**Calculated density of states near the Fermi level and distance to the site's neighbours of point defects in crystals that contain tin**

For 11 point defects in crystals that contain tin we calculated the density of states near the Fermi level and distance to the site's neighbours with rev-vdW-DF2, using Quantum ESPRESSO. The results are collected in the table below.

| crystal | crystal structure | defect | DOS within 0.4 eV of the Fermi level (states/eV per atom) | mean distance to neighbours (Å) |
|---|---|---|---|---|
| CuSnO2 | P4mm | 25% Ga | 0.17 | 1.933 |
| WSnO5 | Pmma | 10% H | 0.14 | 1.952 |
| CuSn5O6 | P4mm | 16.7% N | 0.20 | 1.952 |
| SnO | P4/nmm | Bi-doped, cell of 32 atoms | 0.09 | 2.261 |
| Si3Ge5Sn3C | P3m1 | 6.67% Al | 0.10 | 2.504 |
| TiSn2S6 | P-31m | 25% Sb | 0.27 | 2.600 |
| NbSnS4 | P3m1 | In-doped, cell of 24 atoms | 0.25 | 2.625 |
| TiSn2Se3S3 | P3m1 | 12.5% Bi | 0.23 | 2.765 |
| WSnTe4 | P-6m2 | 25% Sb | 0.74 | 2.788 |
| PtSnTe2S2 | P2/m | 12.5% Br | 0.32 | 2.833 |
| LiMgPdSn | F-43m | 25% In | 0.24 | 2.854 |

At 0.74 states/eV per atom, the density of states near the Fermi level of WSnTe4 with 25% Sb is the highest in the set. The lowest value, 0.09 states/eV per atom, belongs to Bi-doped SnO. The distance to the site's neighbours and the density of states near the Fermi level broadly increase together across the table. Bi-doped SnO and CuSnO2 with 25% Ga depart from this pattern: with 2.261 Å against 1.933 Å, Bi-doped SnO has the larger distance to the site's neighbours, yet its density of states near the Fermi level of 0.09 states/eV per atom is lower than the 0.17 states/eV per atom found for CuSnO2 with 25% Ga. A further exception is Si3Ge5Sn3C with 6.67% Al: its distance to the site's neighbours of 2.504 Å is larger than that of CuSn5O6 with 16.7% N (1.952 Å), yet its density of states near the Fermi level, 0.10 states/eV per atom, is lower than the 0.20 states/eV per atom found for CuSn5O6 with 16.7% N. TiSn2Se3S3 with 12.5% Bi and WSnTe4 with 25% Sb are almost indistinguishable in distance to the site's neighbours (2.765 Å against 2.788 Å), yet their density of states near the Fermi level differs substantially, being 0.23 states/eV per atom for TiSn2Se3S3 with 12.5% Bi and 0.74 states/eV per atom for WSnTe4 with 25% Sb. The mean density of states near the Fermi level is 0.15 states/eV per atom for the 4 crystals that contain oxygen and 0.31 states/eV per atom for those that do not.